I calculated the maximum atomic spin moment, volume per atom and band gap of 6 crystals that contain lithium with PBEsol in CP2K 2026.2 and list the results in the table below.

| crystal | structure | max. spin moment of an atom (μB) | volume per atom (Å³) | band gap (eV) |
|---|---|---|---|---|
| Li2CoSnS4 | I-42m | 2.3 | 20.6 | 0.313 |
| LiVS2 | C2/m | 1.7 | 14.9 | 0.000 |
| Li3Al2NiO6 | C2/m | 0.7 | 8.2 | 0.342 |
| Li2MnSnS4 | Pc | 4.6 | 21.9 | 0.962 |
| LiCrO2 | R-3m | 3.1 | 8.8 | 1.216 |
| LiCrS2 | C2/m | 3.1 | 15.2 | 0.944 |

In terms of maximum atomic spin moment, Li2MnSnS4 (4.6 μB) and Li3Al2NiO6 (0.7 μB) mark the two ends of the set. Crystals with a larger band gap tend to have a larger maximum atomic spin moment as well. Compare Li3Al2NiO6 and Li2CoSnS4. The band gap of Li3Al2NiO6 is larger (0.342 eV against 0.313 eV), but its maximum atomic spin moment is smaller (0.7 μB against 2.3 μB), contrary to the tendency.